This table holds calculated maximum zone-centre phonon frequency without LO shift and bulk modulus for 9 crystals of space group Pm-3m that contain nitrogen. The method is MACE-MPA-0, and the program is MACE.

```json
[
  {"crystal": "TiFe3N", "max. phonon at Γ, no LO shift (cm⁻¹)": 493.7, "bulk modulus (GPa)": 207},
  {"crystal": "Lu3GaN4", "max. phonon at Γ, no LO shift (cm⁻¹)": 488.5, "bulk modulus (GPa)": 192},
  {"crystal": "TiIn3N4", "max. phonon at Γ, no LO shift (cm⁻¹)": 453.2, "bulk modulus (GPa)": 173},
  {"crystal": "Hf3InN4", "max. phonon at Γ, no LO shift (cm⁻¹)": 389.6, "bulk modulus (GPa)": 264},
  {"crystal": "Ca3PN", "max. phonon at Γ, no LO shift (cm⁻¹)": 363.0, "bulk modulus (GPa)": 69},
  {"crystal": "Sr3PN", "max. phonon at Γ, no LO shift (cm⁻¹)": 202.4, "bulk modulus (GPa)": 40},
  {"crystal": "La3ScN", "max. phonon at Γ, no LO shift (cm⁻¹)": 187.3, "bulk modulus (GPa)": 49},
  {"crystal": "La3YN", "max. phonon at Γ, no LO shift (cm⁻¹)": 142.1, "bulk modulus (GPa)": 48},
  {"crystal": "Ba3PN", "max. phonon at Γ, no LO shift (cm⁻¹)": 96.2, "bulk modulus (GPa)": 37}
]
```

Bulk modulus ranges from 37 GPa for Ba3PN to 264 GPa for Hf3InN4. Crystals with a higher maximum zone-centre phonon frequency without LO shift mostly have a higher bulk modulus as well. Compare Lu3GaN4 with Hf3InN4. With 488.5 cm⁻¹, Lu3GaN4 has the higher maximum zone-centre phonon frequency without LO shift (against 389.6 cm⁻¹), yet its bulk modulus of 192 GPa is lower than the 264 GPa of Hf3InN4. Replacing one element by its heavier group neighbours lowers the bulk modulus each time: Ca3PN 69 GPa, Sr3PN 40 GPa, Ba3PN 37 GPa.